Band gaps for a set of crystals that contain zinc

For 13 crystals that contain zinc, the band gaps were calculated with vdW-DF-C09 using SIESTA. The results are given below. All structures were relaxed with r2SCAN before these calculations. The mean atomic mass is derived from the formula of each crystal and is not a calculated quantity.

\begin{tabular}{lrrr}
\hline
crystal & structure & band gap (eV) & mean atomic mass (u) \\
\hline
MgZnO2 & Pmmn & 2.5 & 30.42 \\
MgZn3Si2Ge2O12 & P1 & 3.1 & 30.69 \\
MgZn7O8 & Cm & 1.2 & 38.12 \\
Zn4Si3GeN8 & P-4 & 3.1 & 33.15 \\
Zn5Au & P-62m & 0.0 & 87.31 \\
MgZn3S4 & Pm & 2.5 & 43.59 \\
Mg3Zn2CdO6 & Pm & 1.2 & 34.34 \\
Mg3ZnSi2Ge2O12 & P1 & 3.1 & 26.59 \\
K6ZnCdH10 & I-42m & 3.6 & 23.47 \\
ZnGaCuIr & I-4m2 & 0.0 & 97.72 \\
MgZnCdO3 & Cmc2\_1 & 1.0 & 41.68 \\
MgZnSiGeO6 & Cc & 3.3 & 28.64 \\
V2ZnO6 & C2/m & 2.2 & 29.25 \\
\hline
\end{tabular}

The mean atomic mass is mostly lower where the band gap is larger, though not in every case. The tendency does not hold for Zn4Si3GeN8 and V2ZnO6. The band gap of Zn4Si3GeN8 is larger, 3.1 eV against 2.2 eV, but its mean atomic mass, 33.15 u, is higher than that of V2ZnO6, 29.25 u. Crystals that contain germanium, 4 in number, average a band gap of 3.1 eV. The rest average 1.6 eV.

The results do not indicate which of these crystals can actually be made. Some of them have so far only been proposed on paper.